# Table of maximum shift of a host atom, outward shift of the neighbours, density of states near the Fermi level and defect formation energy for point defects in crystals that contain molybdenum

The table lists the maximum shift of a host atom, outward shift of the neighbours, density of states near the Fermi level and defect formation energy of 6 point defects in crystals that contain molybdenum, all calculated with rev-vdW-DF2 in Quantum ESPRESSO 7.5.

| crystal | crystal structure | defect | max. shift of a host atom (Å) | mean outward shift of neighbours (Å) | DOS within 0.4 eV of the Fermi level (states/eV per atom) | defect formation energy (eV) |
|---|---|---|---|---|---|---|
| TaMoSe4 | P-6m2 | Mo vacancy, cell of 23 atoms | 0.0 | 0.00 | 0.7 | 5.02 |
| NbMoTeSe3 | P3m1 | Mo vacancy, cell of 23 atoms | 0.1 | 0.02 | 0.9 | 4.86 |
| TiMoTe2Se2 | P-6m2 | Mo vacancy, cell of 23 atoms | 0.1 | 0.03 | 0.9 | 4.77 |
| NbW2MoSe8 | P-6m2 | Se-on-W antisite, cell of 36 atoms | 0.2 | 0.14 | 0.3 | 4.30 |
| NbMoSe2S2 | P-6m2 | Mo-on-Nb antisite, cell of 24 atoms | 0.0 | -0.04 | 0.5 | 0.58 |
| TaWMo2S8 | P3m1 | Ta-on-Mo antisite (site 1 of 2), cell of 36 atoms | 0.0 | 0.03 | 0.3 | -0.51 |

As a rule, though not without exceptions, a higher density of states near the Fermi level goes with a higher defect formation energy in this table. Compare the Mo vacancy in TiMoTe2Se2 with the Mo vacancy in TaMoSe4: a higher density of states near the Fermi level for the Mo vacancy in TiMoTe2Se2 (0.9 states/eV per atom against 0.7 states/eV per atom) comes with a lower defect formation energy (4.77 eV against 5.02 eV). The energies below are for neutral defects, measured against the pure elements as the source and sink of atoms.